Results for films that contain aluminium: ionisation energy and band gap

This table lists the ionisation energy and band gap of 20 films that contain aluminium, calculated with LDA in GPAW. These calculations start from structures that were relaxed with PBE beforehand.

| crystal | crystal structure | film | ionisation energy (eV) | band gap (eV) |
|---|---|---|---|---|
| Al2O3(100) | C2/m | 17.4 Å | 7.2 | 4.21 |
| AlN(110) | zinc blende | 10.9 Å | 5.9 | 2.53 |
| ScAlGaN3(010) | Imm2 | 6.6 Å | 4.9 | 1.82 |
| AlInS3(10-10) | R-3 | 3.7 Å | 6.5 | 1.76 |
| GaAlP2(11-20) | P3m1 | 9.7 Å | 5.8 | 1.60 |
| AlGaIn2P4(11-20) | P3m1 | 10.1 Å | 5.5 | 1.44 |
| AlGa4P5(100) | Imm2 | 7.8 Å | 5.6 | 1.30 |
| VAlO4(100) | I-4m2 | 7.4 Å | 8.3 | 1.30 |
| Al2GaP3(100) | I-4m2 | 7.8 Å | 5.8 | 1.29 |
| AlGa2P3(11-20) | P3m1 | 7.8 Å | 5.7 | 1.25 |
| Al2GaAs2P(100) | Imm2 | 8.0 Å | 5.5 | 1.20 |
| AlGa2As2P(010) | Imm2 | 12.0 Å | 5.3 | 0.99 |
| AlGaPN(11-20) | P3m1 | 7.1 Å | 5.6 | 0.96 |
| AlGa3AsP3(010) | Cm | 9.8 Å | 5.5 | 0.91 |
| AlGa2As3(010) | Imm2 | 12.2 Å | 5.3 | 0.91 |
| InAlSb2(11-20) | R3m | 9.1 Å | 4.8 | 0.86 |
| AlSb(110) | zinc blende | 19.8 Å | 5.0 | 0.67 |
| AlIn2AsP2(11-20) | P3m1 | 6.2 Å | 5.5 | 0.64 |
| Al2SbAs(100) | P-4m2 | 19.1 Å | 5.1 | 0.60 |
| AlGaBiAs(11-20) | R3m | 10.8 Å | 4.7 | 0.20 |

- The band gap and the ionisation energy mostly move together, so a larger band gap usually means a higher ionisation energy.
- Compare ScAlGaN3(010) with AlGaPN(11-20). Although the band gap of ScAlGaN3(010) is larger (1.82 eV against 0.96 eV), its ionisation energy is lower, at 4.9 eV against 5.6 eV.
- VAlO4(100) and Al2GaP3(100) have nearly the same band gap (1.30 eV and 1.29 eV), but clearly different values of ionisation energy: 8.3 eV and 5.8 eV.
- The highest ionisation energy in the table belongs to VAlO4(100), at 8.3 eV, and the lowest ionisation energy belongs to AlGaBiAs(11-20), at 4.7 eV.
- The mean ionisation energy is 5.0 eV across the 3 crystals that contain antimony, compared with 5.8 eV across the others.